For 16 crystals that contain gallium I computed the volumes per atom with r2SCAN in VASP, and the results are collected in the table below. The mean atomic mass does not depend on the calculations at all, as it is fixed by the formula.

| crystal | structure | volume per atom (Å³) | mean atomic mass (u) |
|---|---|---|---|
| Ga2In3Sb5 | Cm | 32.57 | 109.3 |
| AlGa3Sb4 | P3m1 | 29.02 | 90.4 |
| Ga4Sb3As | Cm | 27.26 | 89.9 |
| LuGa2Ni2 | I4/mmm | 15.60 | 86.4 |
| GaInSeS | Pmn2_1 | 24.42 | 73.9 |
| GaInAsP | I-4m2 | 24.24 | 72.6 |
| V4GaSe8 | F-43m | 20.44 | 69.6 |
| GaIn3P4 | Pm-3m | 19.88 | 67.3 |
| Ga3As2P | P3m1 | 21.90 | 65.0 |
| Ga3AsP2 | P-3m1 | 17.47 | 57.7 |
| KGaSeO | Pmm2 | 22.32 | 50.9 |
| Al2Ga3InP6 | P3m1 | 21.18 | 47.0 |
| ScGaCu2O4 | R-3m | 11.90 | 38.2 |
| Mg6GaCu | Amm2 | 19.36 | 34.9 |
| ScAlGa2N4 | P3m1 | 11.93 | 33.4 |
| Al3Ga2BN6 | P31m | 9.84 | 26.3 |

On the whole, a higher mean atomic mass goes along with a larger volume per atom in this set. One pair that goes against the trend is LuGa2Ni2 and KGaSeO. The mean atomic mass is 86.4 u for LuGa2Ni2 and 50.9 u for KGaSeO, while the volume per atom is 15.60 Å³ and 22.32 Å³, so the volume per atom of LuGa2Ni2 is smaller despite its higher mean atomic mass. The mean volume per atom is 29.62 Å³ over the 3 crystals that contain antimony and 18.50 Å³ over the others.